Calculated volume per atom, Young's modulus and Poisson's ratio of crystals that contain tantalum

The 21 crystals that contain tantalum considered here were each calculated with PET-OMat-S, using UPET, and their volume per atom, Young's modulus and Poisson's ratio are collected in the table.

| crystal | volume per atom (Å³) | Young's modulus (GPa) | Poisson's ratio |
|---|---|---|---|
| TaNb4C5 (P-6m2) | 11.724 | 232.43 | 0.3559 |
| HfTaW2Si4 (Pm) | 15.282 | 245.90 | 0.2911 |
| TiTaVC3 (I4mm) | 10.233 | 453.19 | 0.2264 |
| TiTaAl6 (C2/m) | 15.915 | 202.78 | 0.2137 |
| TaNbP2 (C2) | 16.044 | 280.93 | 0.2619 |
| TaNiIr2Si4 (Pm) | 14.230 | 72.73 | 0.4264 |
| Ta3IrO8 (P2/m) | 11.857 | 208.22 | 0.3509 |
| Ta2VO6 (Cmmm) | 11.981 | 217.96 | 0.3010 |
| TaAgN2 (R-3m) | 13.680 | 138.55 | 0.3665 |
| HfTa3C4 (Pm-3m) | 11.502 | 457.45 | 0.2371 |
| TaRu3Si2 (P4/mmm) | 13.699 | 243.42 | 0.3318 |
| Ta5Mo3 (R32) | 17.624 | 207.00 | 0.3362 |
| TiTaAlRu (Pmmm) | 15.601 | 166.13 | 0.3363 |
| ZrTa (CsCl type) | 20.397 | 25.29 | 0.4637 |
| TaGaPt (half-Heusler) | 18.562 | 164.53 | 0.3350 |
| TaNbCrN3 (P3m1) | 10.146 | 276.69 | 0.3271 |
| Ta4Co4NiRu (P4/mmm) | 14.024 | 161.20 | 0.3708 |
| TiTa2Nb3C6 (Pm) | 11.175 | 425.36 | 0.2569 |
| Ta7NbC2N2 (Pm) | 13.783 | 274.38 | 0.3117 |
| TiTaNb2N4 (P4mm) | 10.677 | 309.80 | 0.3211 |
| Ta3NbP4 (C2) | 15.989 | 285.69 | 0.2646 |

With a Poisson's ratio of 0.4637, ZrTa stands at the top of the set. TiTaAl6 stands at the bottom, with 0.2137. An inverse relation between Young's modulus and Poisson's ratio is apparent. Crystals whose Young's modulus is higher generally have a lower Poisson's ratio, though not in every case. TiTaNb2N4 and TiTaAl6 go against this tendency. TiTaNb2N4 has the higher Young's modulus of the two (309.80 GPa against 202.78 GPa). Yet its Poisson's ratio is higher: 0.3211 against 0.2137. The mean Poisson's ratio is 0.2709 for the 5 entries that contain titanium and 0.3332 for all other entries.